Listed here are density of states near the Fermi level and distance to the site's neighbours for 16 point defects in crystals that contain tantalum. They were obtained from calculations with VASP at the r2SCAN level.

\begin{tabular}{lrrrr}
\hline
crystal & crystal structure & defect & DOS within 0.4 eV of the Fermi level (states/eV per atom) & mean distance to neighbours (Å) \\
\hline
TaAl3 & I4/mmm & 20\% Zr & 0.21 & 2.85 \\
TaNb4N5 & Amm2 & 10\% Cl & 0.23 & 2.37 \\
TaWSi4 & C2/m & 25\% Nb & 0.23 & 2.66 \\
HfTa4C5 & R-3m & 20\% N & 0.26 & 2.29 \\
Ta2W3CN4 & P-6m2 & 25\% O & 0.31 & 2.42 \\
TaB2 & P6/mmm & 25\% Nb & 0.31 & 2.44 \\
Ta4Nb2N3 & C2/m & 25\% Sb & 0.31 & 2.62 \\
TaWN2 & Pmm2 & 12.5\% Sb & 0.32 & 2.38 \\
Zr2TaNbN4 & Pmm2 & 12.5\% Sc & 0.33 & 2.28 \\
TaWMo2P4 & Pmm2 & 6.25\% B & 0.35 & 2.39 \\
TaWMoP3 & Amm2 & 6.67\% C & 0.39 & 2.34 \\
Ta2WMoP4 & Cm & 12.5\% As & 0.40 & 2.55 \\
Ta6NbC7 & R-3m & 14.3\% Si & 0.40 & 2.80 \\
TaMoC2 & P-6m2 & 25\% Nb & 0.48 & 2.28 \\
TaNb3C2N2 & Pmm2 & 12.5\% O & 0.48 & 2.28 \\
Ti3Ta3Cu2Ru4 & P-3m1 & 16.7\% Sc & 0.49 & 2.91 \\
\hline
\end{tabular}

Sorting the crystals by density of states near the Fermi level gives no systematic ordering of the distance to the site's neighbours.